We ran BLYP calculations in Quantum ESPRESSO for 11 crystals that contain oxygen and report their net spin moments per atom in the following table. We did not relax the structures with the same method: that step was done with PBE. The mean atomic mass is listed for reference and follows from the formula, not from any calculation.

```
crystal             mean atomic mass (u)  net moment per atom (μB)
MgCo2O3 (P3m1)                     31.69                     1.000
VWO5 (Pmn2_1)                      44.97                     0.134
AlRuBi2O6 (P4/mmm)                 64.20                     0.106
VWO4 (Pmn2_1)                      49.80                     0.287
BaSrRu2O6 (P4/mmm)                 52.31                     0.389
LaRu2BiO6 (R3)                     64.60                     0.192
TiFeO3 (R3c)                       30.34                     0.800
VO2 (P4_2/mnm)                     27.65                     0.333
Co2SiO4 (spinel)                   29.99                     0.857
TiIrO3 (R3c)                       57.62                     0.194
MgFeO3 (R-3)                       25.63                     0.400
```

As a rule, the net spin moment per atom tends to be smaller where the mean atomic mass is higher. An example that does not fit is MgCo2O3, whose mean atomic mass (31.69 u) is higher than that of VO2 (27.65 u), although its net spin moment per atom (1.000 μB) is larger than that of VO2 (0.333 μB). The tendency also fails for BaSrRu2O6 and VWO5. Although the mean atomic mass of BaSrRu2O6 (52.31 u) is higher than that of VWO5 (44.97 u), the net spin moment per atom of BaSrRu2O6 (0.389 μB) is larger than that of VWO5 (0.134 μB). Splitting the table helps here: 3 crystals contain ruthenium, with a mean net spin moment per atom of 0.229 μB, while the other crystals average 0.501 μB. At the top of the range in net spin moment per atom sits MgCo2O3 with 1.000 μB, and at the bottom AlRuBi2O6 with 0.106 μB.